## Results for crystals that contain nitrogen: density of states near the Fermi level and volume per atom

The table lists 12 crystals that contain nitrogen with their density of states near the Fermi level and volume per atom. We calculated these values with LDA, using VASP. Unlike the other columns, the mean atomic mass comes from the formula.

```
crystal     structure  DOS within 0.2 eV of the Fermi level (states/eV per atom)  mean atomic mass (u)  volume per atom (Å³)
Ti4MoN5         P-6m2                                                      0.734                  35.7                 9.400
Mn3NiN          Pm-3m                                                      1.158                  47.5                 9.540
Ni4N            Pm-3m                                                      1.550                  49.8                 9.642
Hf2NbCr2N5        R3m                                                      0.469                  62.4                 9.765
Mn2CrGaN       P4/mmm                                                      1.001                  49.1                10.244
Nb2W3C2N3          Pm                                                      0.179                  80.3                10.266
NbMoCN             Pm                                                      0.537                  53.7                10.274
TaN         NiAs type                                                      0.167                  97.5                10.310
Zr2WN3          P-3m1                                                      0.432                  68.1                10.938
Hf2Nb2C3N         R3m                                                      0.333                  74.1                11.229
Al2Ga2AsN3         Cm                                                      0.050                  38.8                13.069
Al2AsN         P4/mmm                                                      0.172                  35.7                13.317
```

Crystals with a higher density of states near the Fermi level tend to have a smaller volume per atom. The trend is not strict. Compare Ni4N with Ti4MoN5. The density of states near the Fermi level is higher for Ni4N (1.550 states/eV per atom against 0.734 states/eV per atom). The volume per atom is larger for Ni4N (9.642 Å³ against 9.400 Å³). The volume per atom reaches its maximum of 13.317 Å³ for Al2AsN. Its minimum, 9.400 Å³, belongs to Ti4MoN5.